Here are defect formation energy, maximum gap near the Fermi level, maximum atomic spin moment and outward shift of the neighbours for 6 point defects in crystals that contain silicon. Every value was calculated with r2SCAN+D3(BJ), using the unnamed code.

| crystal | crystal structure | defect | defect formation energy (eV) | max. gap near the Fermi level (eV) | max. spin moment of an atom (μB) | mean outward shift of neighbours (Å) |
|---|---|---|---|---|---|---|
| SiGe3Sn2N8 | R3m | Sn vacancy (4-fold site), cell of 27 atoms | 8.06 | 0.490 | 0.7 | 0.05 |
| Si3SnC4 | P-43m | Sn vacancy, cell of 63 atoms | 5.28 | 0.900 | 0.3 | -0.01 |
| Si2GeN4 | Imma | Si vacancy (4-fold site), cell of 55 atoms | 11.20 | 1.757 | 0.5 | 0.22 |
| Th2SiGeO8 | I-4m2 | Si vacancy, cell of 47 atoms | 16.40 | 3.799 | 0.9 | 0.06 |
| Si3SnO8 | C2/m | Si vacancy (site 2 of 2), cell of 47 atoms | 14.94 | 3.811 | 0.6 | 0.10 |
| Mg2SiO4 | spinel | Si vacancy, cell of 55 atoms | 17.00 | 4.804 | 0.7 | 0.36 |

The largest outward shift of the neighbours in the table belongs to the Si vacancy in Mg2SiO4 at 0.36 Å, and the smallest to the Sn vacancy in Si3SnC4 at -0.01 Å. Mostly, the crystals with a higher defect formation energy also show a larger outward shift of the neighbours. The Si vacancy in Th2SiGeO8 goes against this: its defect formation energy is higher than that of the Si vacancy in Si2GeN4 (16.40 eV against 11.20 eV), yet its outward shift of the neighbours is smaller, 0.06 Å against 0.22 Å. Energies refer to neutral defects, with atoms exchanged with the pure elements.